# Exercise: comparing maximum gap near the Fermi level, distance to the site's neighbours and change in volume per atom across silver-doped crystals that contain sulfur

The following table collects the maximum gap near the Fermi level, distance to the site's neighbours and change in volume per atom for 9 silver-doped crystals that contain sulfur. Every entry comes from a calculation with PBE in VASP.

```
crystal     crystal structure                      defect  max. gap near the Fermi level (eV)  mean distance to neighbours (Å)  change in volume (%)
SrLi4S2Br2             P4/mmm  Ag-doped, cell of 36 atoms                                2.65                             2.37                   1.0
Cd2SeSO8                   Pm  Ag-doped, cell of 24 atoms                                1.57                             2.40                  -0.3
ZnS                    P6_3mc  Ag-doped, cell of 32 atoms                                1.72                             2.48                   0.9
MgZn2Cd3S6               P3m1  Ag-doped, cell of 36 atoms                                1.15                             2.50                  -0.7
CdZnS2                  P-4m2  Ag-doped, cell of 32 atoms                                1.21                             2.52                  -0.7
Lu2CdS4                spinel  Ag-doped, cell of 28 atoms                                1.22                             2.56                  -0.6
MgCdSeS                  P3m1  Ag-doped, cell of 36 atoms                                1.50                             2.58                  -0.4
ZnCdSeS                   R3m  Ag-doped, cell of 28 atoms                                0.74                             2.61                   0.5
Mg2ZnS3                  Immm  Ag-doped, cell of 30 atoms                                1.11                             2.68                   1.5
```

Now compare distance to the site's neighbours with maximum gap near the Fermi level. On the whole, the crystals with a larger distance to the site's neighbours are the ones whose maximum gap near the Fermi level is smaller. Compare Ag-doped MgCdSeS and Ag-doped MgZn2Cd3S6. Ag-doped MgCdSeS has the larger distance to the site's neighbours, 2.58 Å against 2.50 Å. But its maximum gap near the Fermi level, 1.50 eV, is larger than the 1.15 eV of Ag-doped MgZn2Cd3S6. The mean maximum gap near the Fermi level is 1.23 eV for the 6 crystals that contain cadmium and 1.83 eV for those that do not.